The ionisation energy and band gap shown below for 18 films with (100) faces were calculated with PBE+D3(BJ), with every run done in GPAW. All calculations start from structures previously relaxed with PBEsol.

```
crystal         crystal structure                     film  ionisation energy (eV)  band gap (eV)
MgSiO3(100)                  C2/m                   20.7 Å                     6.5            3.4
Ga2InAs2P(100)               Imm2                    8.1 Å                     5.0            1.1
Cu2GeSe3(100)                Imm2                    4.0 Å                     4.7            0.5
Sb2PClO(100)               P4/nmm                    7.8 Å                     4.5            0.5
AlGa2Sb3(100)                Imm2                    8.7 Å                     4.6            0.6
GeSnO4(100)               P-42_1m                    4.6 Å                     8.2            2.5
MgPbO2(100)                P4/nmm                    6.0 Å                     4.6            1.6
SiGeO4(100)                  Cmmm                   12.1 Å                     7.9            2.6
Zn3Se2S(100)               Cmc2_1                   11.7 Å                     5.9            2.2
Al2InAsP2(100)               Imm2                    4.0 Å                     5.7            2.0
In2CuAgS4(100)                I-4                    5.6 Å                     5.0            0.9
GaIn2P3(100)                I-4m2                   10.1 Å                     5.1            1.0
SnO2(100)                  rutile                    4.8 Å                     7.8            1.8
Mg4ZnO5(100)                    –  13 Å, Mg at the surface                     4.3            0.2
GaInO3(100)                  C2/m                   12.7 Å                     6.8            1.8
GeO2(100)                  rutile                   11.1 Å                     8.1            1.9
Al5AsP4(100)                  I-4                   13.1 Å                     5.1            0.4
Ga2O3(100)                   C2/m                   11.9 Å                     7.2            2.2
```

Sorting the table by band gap shows the ionisation energy mostly increasing along with it. MgSiO3(100) goes against the trend when set beside GeO2(100). Its band gap is larger, 3.4 eV against 1.9 eV, while its ionisation energy is lower, 6.5 eV against 8.1 eV.

Likewise, MgPbO2(100) has a larger band gap than Al5AsP4(100) (1.6 eV and 0.4 eV), and yet the ionisation energy is lower for MgPbO2(100), with 4.6 eV as opposed to 5.1 eV for Al5AsP4(100). Averaged over the 4 crystals that contain germanium, the ionisation energy is 7.2 eV. For the remaining crystals the mean is 5.6 eV.